## Calculated values: gap between filled and empty levels and defect formation energy of oxygen interstitials

This table covers 9 oxygen interstitials. Their gap between filled and empty levels and defect formation energy were obtained from calculations with PBE in GPAW 26.7.0.

```
crystal    crystal structure                            defect  gap between filled and empty levels (eV)  defect formation energy (eV)
CaF2                fluorite  O interstitial, cell of 25 atoms                                      3.46                          3.39
AlInO3                   R3c  O interstitial, cell of 41 atoms                                      2.09                          2.82
CsCaF3      cubic perovskite  O interstitial, cell of 36 atoms                                      3.07                          2.78
HfTiSi2O8               Cmmm  O interstitial, cell of 25 atoms                                      1.90                          1.75
Al2CuAgO4              P-6m2  O interstitial, cell of 33 atoms                                      0.00                          0.85
Cs4I3Br                Im-3m  O interstitial, cell of 33 atoms                                      2.69                          0.52
MnZn4Te5                  Cm  O interstitial, cell of 31 atoms                                      0.27                         -0.36
In4As2PN                  Cm  O interstitial, cell of 33 atoms                                      0.02                         -1.52
Si                   diamond  O interstitial, cell of 33 atoms                                      0.59                         -2.27
```

The gap between filled and empty levels ranges from 0.00 eV for the O interstitial in Al2CuAgO4 to 3.46 eV for the O interstitial in CaF2. Where the gap between filled and empty levels is larger, the defect formation energy is usually higher too. Take the O interstitial in Si and the O interstitial in Al2CuAgO4. The gap between filled and empty levels of the O interstitial in Si is larger, 0.59 eV against 0.00 eV, but its defect formation energy, -2.27 eV, is lower than that of the O interstitial in Al2CuAgO4, 0.85 eV.